Crystals that contain niobium: volume per atom and formation energy

Below are the volume per atom and formation energy of 13 crystals that contain niobium. All values come from r2SCAN+D3(BJ)+SOC calculations run in the unnamed plane-wave code.

```
crystal              volume per atom (Å³)  formation energy (eV/atom)
Nb2Mo3 (I4/mmm)                    16.243                      -0.133
NbV5C3 (P31m)                      11.198                      -0.560
Ti3Nb3SiGe2 (P-62m)                15.960                      -0.699
Ta5NbC3 (P31m)                     13.691                      -0.726
Ti5NbC3 (P31m)                     13.099                      -0.728
Ta3NbC4 (Pm-3m)                    11.029                      -0.730
Nb3B2 (P4/mbm)                     12.516                      -0.735
Hf5NbC3 (P31m)                     15.747                      -0.735
Nb2VCN2 (I4/mmm)                   10.281                      -1.009
Ti2NbMoN2 (Imm2)                   12.429                      -1.056
ZrNb2CN2 (I4/mmm)                  11.310                      -1.197
TiNb2CN2 (I4/mmm)                  10.498                      -1.259
Ta5Nb3N8 (Amm2)                    10.506                      -1.332
```

Of all entries, Nb2Mo3 has the highest formation energy (-0.133 eV/atom) and Ta5Nb3N8 the lowest (-1.332 eV/atom). The volume per atom and the formation energy tend to rise together: a larger volume per atom usually goes with a higher formation energy. Hf5NbC3 and NbV5C3 go against this tendency. The volume per atom of Hf5NbC3 is larger (15.747 Å³ against 11.198 Å³), yet its formation energy is lower: -0.735 eV/atom against -0.560 eV/atom. The volume per atom hardly differs between NbV5C3 (11.198 Å³) and ZrNb2CN2 (11.310 Å³), while the formation energy does: -0.560 eV/atom against -1.197 eV/atom. The mean formation energy is -1.171 eV/atom for the 5 crystals that contain nitrogen and -0.631 eV/atom for the others.